Crystals that contain indium compared by maximum zone-centre phonon frequency without LO shift, shear modulus and bulk modulus

Listed are 14 crystals that contain indium together with their maximum zone-centre phonon frequency without LO shift, shear modulus and bulk modulus. The values were calculated in UPET 0.3.1 with PET-OMAD-S.

```
crystal      structure  max. phonon at Γ, no LO shift (cm⁻¹)  shear modulus (GPa)  bulk modulus (GPa)
YSc3In2N6         Amm2                                   589               114.12              179.86
YScInN3           Imm2                                   534                99.44              170.52
AlGa2In3N6        P3m1                                   731                68.02              152.44
HfInAu2        Heusler                                   131                26.43              137.55
InB5P6              Cm                                   804                96.46              136.45
ScInN2          Pmc2_1                                   597                42.35              136.37
LiIn2Rh        Heusler                                   335                37.94               97.79
In2Au3Sn          C2/m                                   159                 9.92               80.75
Ga2In3As2P3       Imm2                                   337                31.53               64.30
Ga4InAs5           R3m                                   263                32.83               60.18
LaIn3Si2        P6/mmm                                   266                 5.44               58.43
BaHfInGe2         Cmmm                                   239                20.52               57.28
Ga4InSb2As3         Cm                                   243                29.09               54.10
In2Au2Te3S          C2                                   295                15.10               37.23
```

For most pairs of crystals in the table, the one with the higher shear modulus also has the higher bulk modulus. The tendency does not hold for Ga4InSb2As3 and In2Au3Sn. With a shear modulus of 29.09 GPa, Ga4InSb2As3 exceeds In2Au3Sn (9.92 GPa) in this respect, but its bulk modulus of 54.10 GPa is lower than that of In2Au3Sn, which is 80.75 GPa. Another case of this kind concerns LiIn2Rh and HfInAu2. The shear modulus of LiIn2Rh is higher, at 37.94 GPa as opposed to 26.43 GPa, while its bulk modulus is lower, with 97.79 GPa for LiIn2Rh and 137.55 GPa for HfInAu2. The 4 crystals that contain nitrogen have a mean bulk modulus of 159.80 GPa, against 78.41 GPa for the remaining entries. With 179.86 GPa, YSc3In2N6 shows the highest bulk modulus of the set, while In2Au2Te3S, with 37.23 GPa, shows the lowest. It should be kept in mind that calculations of this type say nothing about whether all of these crystals can be made. Some exist only on paper.